To get a feel for how such data can be read, we start from a table of 19 crystals of space group P-6m2 that contain selenium. Their lattice parameter a, formation energy and density were calculated with r2SCAN+D3(BJ) in VASP.

```
crystal     a (Å)  formation energy (eV/atom)  density (g/cm³)
NbWSe2S2    3.315                       -0.95             6.94
NbMoSe2S2   3.318                       -1.01             5.72
TiWSe2S2    3.315                       -1.02             6.35
Mo2TeSe3    3.358                       -0.62             7.12
W2Se3S      3.264                       -0.70             8.87
W2SeS3      3.200                       -0.88             8.09
Ga4Te3Se    3.996                       -0.46             5.32
TiMoSe4     3.386                       -0.94             6.00
Sn2Se3S     3.726                       -0.17             5.72
Ti2WMoSe8   3.383                       -0.91             6.57
HfWTe2Se2   3.541                       -0.55             8.65
ScNbTe2Se2  3.795                       -0.90             5.89
NbWTe2Se2   3.451                       -0.49             8.09
GaTlSeS     3.854                       -0.45             6.12
GaTlTeSe    4.101                       -0.33             6.49
ZnSnTeSe    4.195                       -0.23             4.72
GaHgSeS     4.060                       -0.29             5.94
NbTlTe2Se2  3.796                       -0.15             7.64
TaTlSe4     3.564                       -0.28             8.02
```

The formation energy and the lattice parameter a generally go up together here: where the formation energy is higher, the lattice parameter a is usually larger too. We should not expect the rule to hold for every pair. For W2Se3S and TiMoSe4, the formation energy values are -0.70 eV/atom and -0.94 eV/atom, so W2Se3S has the higher one, but the lattice parameter a values are 3.264 Å and 3.386 Å, and the lattice parameter a of W2Se3S is smaller.